We begin with a table of 17 crystals that contain scandium and their volume per atom and density. The values come from calculations with LDA, carried out in VASP 6.6.1. We should keep in mind that the mean atomic mass is taken from the formula. It is not a calculated result.

```
crystal      structure  volume per atom (Å³)  density (g/cm³)  mean atomic mass (u)
Sc3AlSi          Pm-3m                23.234             2.71                  38.0
ScAlMgO4           R3m                10.481             3.63                  22.9
ScAlO3            R-3c                 9.166             4.35                  24.0
ScZnAlO4           R3m                10.498             4.55                  28.8
Sc2AlGaO6           Cm                10.170             4.61                  28.3
YSc7N8            Cmmm                11.314             4.73                  32.2
Sc2GeTe2S2       I-4m2                23.058             4.96                  68.8
Sc6In2CN         Fm-3m                17.232             5.06                  52.5
Sc3GaN4           Cmmm                10.543             5.13                  32.6
ScInSe3       P6_3/mmc                25.516             5.16                  79.3
YSc4InN6          Cmmm                11.729             5.52                  39.0
La2ScNbO7         Ama2                13.122             6.07                  48.0
ScInN2            Pmmn                11.601             6.72                  46.9
ScBiTe2Se          R3m                28.009             6.97                 117.6
ScIn3       Cu3Au type                21.310             7.59                  97.4
YScTa2O8            C2                11.191             7.71                  52.0
ScAuO2        P6_3/mmc                13.198             8.62                  68.5
```

The volume per atom of ScBiTe2Se, 28.009 Å³, is the largest in the table, while that of ScAlO3, 9.166 Å³, is the smallest. If we compare the volume per atom with the mean atomic mass, we see a general tendency for a larger volume per atom to come with a higher mean atomic mass.

We should not read too much into this tendency. For Sc3AlSi the volume per atom is 23.234 Å³ and for YScTa2O8 it is 11.191 Å³, so Sc3AlSi has the larger volume per atom. Its mean atomic mass, however, is lower, at 38.0 u against 52.0 u. If we take the 7 crystals that contain oxygen, their mean volume per atom is 11.118 Å³. For the remaining crystals it is 18.355 Å³.